Crystals of space group Cc that contain antimony: calculated lattice parameter c, volume per atom and band gap

The lattice parameter c, volume per atom and band gap of 8 crystals of space group Cc that contain antimony were calculated with PBEsol in GPAW 26.7.0, and the results are collected in the following table. The mean atomic mass is simply obtained from the formula of each crystal, not from the calculations.

| crystal | mean atomic mass (u) | c (Å) | volume per atom (Å³) | band gap (eV) |
|---|---|---|---|---|
| Mg2In4SbAs | 88 | 9.46 | 24.363 | 0.0 |
| Ga4BiSb3 | 107 | 8.37 | 29.272 | 0.0 |
| Ga3SbAs2 | 80 | 7.91 | 24.719 | 0.2 |
| BiSbTe3 | 143 | 7.75 | 31.945 | 0.0 |
| AlGa2Sb3 | 89 | 7.50 | 28.723 | 0.5 |
| BiSbSe3 | 114 | 7.25 | 26.846 | 0.2 |
| BiSbS3 | 85 | 6.97 | 23.999 | 0.5 |
| SiGeSb2O | 72 | 6.44 | 23.718 | 0.0 |

Of all the crystals in the table, BiSbTe3 has the largest volume per atom, 31.945 Å³, and SiGeSb2O the smallest, 23.718 Å³. Broadly speaking, the crystals with a higher mean atomic mass are also those with a larger volume per atom, though the link is a tendency rather than a rule. One exception is Mg2In4SbAs compared with Ga3SbAs2. Its mean atomic mass of 88 u exceeds the 80 u of Ga3SbAs2, while its volume per atom of 24.363 Å³ is smaller than the 24.719 Å³ of Ga3SbAs2. Along BiSbS3 23.999 Å³, BiSbSe3 26.846 Å³, BiSbTe3 31.945 Å³, where only one element is exchanged for its heavier neighbour in the same group, the volume per atom goes up each time.